## Computed electron affinity and minimum direct gap of single layers

In this experiment 8 single layers were calculated with HSEsol in VASP 6.6.1, and their electron affinity and minimum direct gap are set out below. Structural relaxation preceded these calculations and was done with PBEsol.

```
crystal,electron affinity (eV),minimum direct gap (eV)
KI,1.48,5.1
W2MoTe6,3.49,1.7
MoTe2,3.58,1.7
W2MoS6,3.81,2.4
LiBiCl4,4.37,4.1
SiSnSe2S2,5.43,1.3
Ti4SeS7,5.56,0.3
Hf3SnS8,6.26,0.8
```

Sorting the table by electron affinity shows the minimum direct gap decreasing for the most part. The tendency fails for LiBiCl4 relative to W2MoTe6: the electron affinity is larger for LiBiCl4 (4.37 eV, as against 3.49 eV), whereas the minimum direct gap is larger (4.1 eV, as against 1.7 eV). Of the crystals in the table, KI has the largest minimum direct gap, at 5.1 eV, and Ti4SeS7 the smallest, at 0.3 eV.